# Band gaps for a set of crystals of four elements

We report calculated band gaps for 10 crystals of four elements. Calculations used RPBE+D3 in VASP. Input structures were relaxed with PBE+D3(BJ) in a separate step. Mean atomic mass is determined by the formula and was not computed. The synthesisability of these crystals is outside the scope of such calculations. Some have not been prepared and are known only theoretically.

```
crystal       structure  band gap (eV)  mean atomic mass (u)
GaTlTeSe          P-6m2            0.0                 120.2
Ga2Au2Se3S         P3m1            0.0                 100.3
Sn2TeSeS2          P3m1            0.0                  84.7
Bi4AsTe4Cl         C2/m            0.0                 145.7
GaInTeSe             Cm            0.2                  97.8
Bi2Sb2Te3Se3         Cm            0.3                 128.1
In6TeSe2S3           Cm            0.5                  89.2
Ga6TeSe2S3           Cm            1.1                  66.7
Al6TeSe2S3           Cm            1.3                  45.3
MgCdBr2Cl2           Cm            3.5                  61.2
```

A higher mean atomic mass is mostly accompanied by a smaller band gap. Compared with Sn2TeSeS2, Bi2Sb2Te3Se3 has a higher mean atomic mass (128.1 u against 84.7 u), while its band gap is larger (0.3 eV against 0.0 eV). Moving down the group, the band gap drops without interruption (Al6TeSe2S3 1.3 eV, Ga6TeSe2S3 1.1 eV, In6TeSe2S3 0.5 eV).